# Volume per atom, elastic constant C12 and density of crystals of space group R-3m

For 11 crystals of space group R-3m, the volume per atom, elastic constant C12 and density were calculated with PET-MAD-S 1.6. The calculations were done in UPET. The table shows the results. The calculations did not produce the mean atomic mass. It was worked out from the formula.

| crystal | mean atomic mass (u) | volume per atom (Å³) | C12 (GPa) | density (g/cm³) |
|---|---|---|---|---|
| Hf5C2N3 | 95.8 | 12.008 | 108.2 | 13.26 |
| Tl4C3 | 121.9 | 19.462 | 63.0 | 10.40 |
| HfNbV4 | 79.2 | 15.780 | 90.0 | 8.33 |
| LiSn2As2 | 78.8 | 23.542 | 29.3 | 5.56 |
| NaLiCo2O4 | 26.5 | 8.630 | 96.8 | 5.09 |
| YAgS2 | 65.2 | 21.534 | 68.0 | 5.03 |
| Y2Sc2Al3N7 | 31.9 | 10.905 | 131.9 | 4.86 |
| KLaTe2 | 108.3 | 39.042 | 13.4 | 4.61 |
| BaSrCl2F2 | 55.6 | 25.579 | 31.6 | 3.61 |
| CsRbBr2 | 94.5 | 45.154 | 5.5 | 3.48 |
| K4AsF | 41.7 | 29.660 | 17.4 | 2.34 |

When the volume per atom is larger, the elastic constant C12 is usually lower. The trend does not hold for Hf5C2N3 and NaLiCo2O4. Hf5C2N3 has a volume per atom of 12.008 Å³, while NaLiCo2O4 has 8.630 Å³. However, Hf5C2N3 has an elastic constant C12 of 108.2 GPa, which is higher than the 96.8 GPa of NaLiCo2O4. The highest elastic constant C12 in the table belongs to Y2Sc2Al3N7 (131.9 GPa). The lowest elastic constant C12 belongs to CsRbBr2 (5.5 GPa).